### Films that contain magnesium: minimum direct gap, ionisation energy and mean nearest-neighbour distance

The table lists the minimum direct gap, ionisation energy and mean nearest-neighbour distance of 12 films that contain magnesium. All values were calculated with PBEsol in VASP.

```
crystal         crystal structure                    film  minimum direct gap (eV)  ionisation energy (eV)  mean nearest-neighbour distance (Å)
MgS(11-20)               wurtzite                   6.0 Å                     3.24                   6.223                               2.3874
La2MgTiO6(010)             P2_1/c                   8.4 Å                     3.10                   5.882                               2.0169
Mg3ZnS4(11-20)              P-6m2                   4.2 Å                     2.65                   5.991                               2.3690
MgZnSeS(11-20)               P3m1                   8.0 Å                     2.59                   6.130                               2.3650
MgCdTe2(11-20)                R3m                   6.9 Å                     1.88                   5.477                               2.7538
MgSiP2(110)                 I-42d                   4.1 Å                     1.51                   5.637                               2.2336
MgCdTeS(11-20)                  –  8 Å, Te at the surface                     1.34                   5.078                               2.5044
MgCd3S4(010)               P2_1/m                   3.8 Å                     1.22                   5.472                               2.4467
MgZnCdO3(100)                Imm2                   6.7 Å                     1.10                   5.592                               1.9562
MgCd3O4(010)                 Amm2                  12.9 Å                     0.55                   5.562                               2.0561
MgTe(110)               rock salt                  16.7 Å                     0.48                   4.723                               2.8544
LiMgN(001)                   Pnma                   7.5 Å                     0.45                   2.816                               1.9804
```

Knowing the mean nearest-neighbour distance of a crystal here does not help predict its ionisation energy. The largest mean nearest-neighbour distance belongs to MgTe(110) (2.8544 Å). The smallest mean nearest-neighbour distance belongs to MgZnCdO3(100) (1.9562 Å).